Calculated Grüneisen parameter, estimated Vickers hardness and linear thermal expansion coefficient at 300 K of 9 crystals of two elements. Method PET-OMAD-S, program UPET 0.3.1.

| crystal | Grüneisen parameter at 300 K | estimated Vickers hardness (GPa) | linear thermal expansion at 300 K (×10⁻⁶/K) |
|---|---|---|---|
| InSb (wurtzite) | −0.12 | 2.9 | −1 |
| Si7C (Amm2) | 0.16 | 9.0 | 1 |
| Si7Ge (Amm2) | 0.34 | 7.4 | 2 |
| Si7Ge (P3m1) | 0.40 | 7.3 | 3 |
| AlN (zinc blende) | 0.76 | 17.3 | 3 |
| AlAs (P4_2/mnm) | 0.40 | 2.5 | 3 |
| InN (zinc blende) | 0.75 | 7.8 | 4 |
| SnC (wurtzite) | 0.79 | 11.6 | 4 |
| SnC (zinc blende) | 0.87 | 12.1 | 4 |

Mostly, a crystal with a higher estimated Vickers hardness also has a larger Grüneisen parameter. An exception is Si7C: its estimated Vickers hardness is higher than that of Si7Ge (P3m1) (9.0 GPa against 7.3 GPa), yet its Grüneisen parameter is smaller (0.16 against 0.40). Estimated Vickers hardness is highest for AlN (17.3 GPa) and lowest for AlAs (2.5 GPa).